Crystals that contain tellurium and their calculated densities of states near the Fermi level

The table below lists the densities of states near the Fermi level of 10 crystals that contain tellurium, as calculated with LDA in FLEUR MaX-R8.1. These calculations start from structures relaxed in a preceding step with rev-vdW-DF2. Unlike the other columns, the mean atomic mass comes from the formula of each crystal rather than from the calculations. These calculations leave open whether all the crystals can be made, since some of them have so far existed only on paper.

| crystal | structure | mean atomic mass (u) | DOS within 0.2 eV of the Fermi level (states/eV per atom) |
|---|---|---|---|
| ReWTe3Se | P3m1 | 138.64 | 0.552 |
| ReSnTe4 | P-6m2 | 135.89 | 0.729 |
| Pt2Te2SeS | P3m1 | 126.07 | 0.308 |
| PtMoTe3Se | P3m1 | 125.47 | 0.426 |
| ZrMoTe4 | P-6m2 | 116.26 | 0.361 |
| Cd2Sn2Te3Se | Pmm2 | 115.50 | 0.227 |
| VGe2SbTe5 | P3m1 | 106.22 | 0.458 |
| ReMoTe2S2 | P-6m2 | 100.25 | 0.340 |
| GaTe | zinc blende | 98.66 | 0.883 |
| Ga2Te2Se | R-3m | 94.72 | 0.428 |

The values for mean atomic mass and density of states near the Fermi level appear unrelated in this table. Among all entries, GaTe shows the highest density of states near the Fermi level and Cd2Sn2Te3Se the lowest density of states near the Fermi level, with values of 0.883 states/eV per atom and 0.227 states/eV per atom respectively.